# Calculated maximum gap near the Fermi level and defect formation energy of point defects in crystals that contain oxygen

This table collects calculated maximum gap near the Fermi level and defect formation energy for 12 point defects in crystals that contain oxygen, obtained with PBEsol as implemented in the unnamed plane-wave code.

| crystal | crystal structure | defect | max. gap near the Fermi level (eV) | defect formation energy (eV) |
|---|---|---|---|---|
| Cd2SnO4 | Pbam | Ti interstitial, cell of 29 atoms | 0.436 | 0.95 |
| Cd3Cu2Sn3O8 | C2 | Cd-on-Sn antisite (site 1 of 2), cell of 32 atoms | 0.469 | 1.39 |
| CaFeP2O7 | P-1 | O interstitial, cell of 45 atoms | 0.485 | -0.34 |
| Ba2TaGaO6 | P4/mmm | O vacancy (next to 1 Ga and 1 Ta), cell of 29 atoms | 0.670 | 5.47 |
| PdN2O6 | – | N vacancy, sheet, cell of 35 atoms | 0.788 | 2.14 |
| SnO2 | Pbcn | Sn interstitial, cell of 49 atoms | 0.890 | 11.19 |
| GaIn3O6 | R3 | O vacancy (site 2 of 2), cell of 39 atoms | 1.034 | 4.06 |
| HfTiPb2O6 | Pmm2 | Pb interstitial, cell of 31 atoms | 1.093 | 6.51 |
| Zn4SiSnO8 | I-4 | Zn vacancy, cell of 27 atoms | 1.832 | 6.24 |
| ScInSiGeO7 | P1 | Ge interstitial, cell of 34 atoms | 1.920 | 3.59 |
| HfO2 | P4_2/nmc | Hf interstitial, cell of 49 atoms | 2.641 | 14.88 |
| ZrHfO4 | P2_1/m | Hf vacancy, cell of 23 atoms | 3.236 | 16.62 |

The maximum gap near the Fermi level ranges from 0.436 eV for the Ti interstitial in Cd2SnO4 to 3.236 eV for the Hf vacancy in ZrHfO4. On the whole, the maximum gap near the Fermi level follows the defect formation energy, with a higher defect formation energy usually accompanied by a larger maximum gap near the Fermi level. One case against the tendency: the Sn interstitial in SnO2, with a higher defect formation energy than the Ge interstitial in ScInSiGeO7 (11.19 eV against 3.59 eV), has a maximum gap near the Fermi level of 0.890 eV, which is smaller than the 1.920 eV of the Ge interstitial in ScInSiGeO7. A mean maximum gap near the Fermi level of 2.323 eV holds for the 3 crystals that contain hafnium, against 0.947 eV for all others. Only neutral defects are considered. The energies take the pure elements as the source and sink of exchanged atoms.